Results for sheets that contain bismuth: band gap and layer spacing

We calculate band gap and layer spacing for 8 sheets that contain bismuth with PBEsol+D3(BJ), running SIESTA 5.4.2, and list the results below.

| crystal | form | band gap (eV) | layer spacing (Å) |
|---|---|---|---|
| BiSbSe3 | 3 layers | 0.2 | 9.275 |
| BiSbTe2Se | 3 layers | 0.3 | 9.633 |
| Bi2Se3 | 3 layers | 0.4 | 9.277 |
| Bi2Te3 | 3 layers | 0.5 | 9.955 |
| BiSbTe3 | 2 layers | 0.5 | 9.925 |
| Bi3SbTe6 | 2 layers | 0.6 | 9.959 |
| Bi2S3 | turned 180°, S over Bi | 0.7 | 8.972 |
| LiBiBr2Cl2 | 3 layers | 2.6 | 4.875 |

For this set, knowing the layer spacing tells us little about the band gap. Mean layer spacing: 9.868 Å for the 4 crystals that contain tellurium, 8.100 Å for all others.